# Zinc-doped crystals that contain silver: density of states near the Fermi level and substitution energy

For 11 zinc-doped crystals that contain silver, the density of states near the Fermi level and substitution energy below were calculated with PBEsol using VASP.

| crystal | crystal structure | defect | DOS within 0.4 eV of the Fermi level (states/eV per atom) | substitution energy (eV) |
|---|---|---|---|---|
| InAgSe2 | R-3m | Zn-doped, cell of 28 atoms | 0.4 | 0.7 |
| Al5NiCu2Ag2 | Cm | Zn-doped, cell of 30 atoms | 0.3 | 0.3 |
| Li2AgP | P6_3/mmc | Zn-doped, cell of 24 atoms | 0.1 | 0.2 |
| Ag3Sn | Pmmn | Zn-doped, cell of 32 atoms | 0.3 | 0.2 |
| Li2AlAg | F-43m | Zn-doped, cell of 32 atoms | 0.3 | 0.2 |
| AlAg | Pm | Zn-doped, cell of 32 atoms | 0.3 | 0.1 |
| Ag3Au | Cu3Au type | Zn-doped, cell of 32 atoms | 0.3 | 0.0 |
| AgAuSb | P4/nmm | Zn-doped, cell of 24 atoms | 0.3 | -0.1 |
| Ti2Ag | I4/mmm | Zn-doped, cell of 27 atoms | 0.8 | -0.2 |
| Ag | hcp | Zn-doped, cell of 36 atoms | 0.3 | -0.3 |
| AlAgTe2 | P3m1 | Zn-doped, cell of 36 atoms | 0.2 | -0.4 |

Knowing the substitution energy says little here about the density of states near the Fermi level. Zn-doped InAgSe2 has the highest substitution energy in the table (0.7 eV), Zn-doped AlAgTe2 the lowest substitution energy (-0.4 eV). All defects are neutral. Their energies are for atoms exchanged with the pure elements.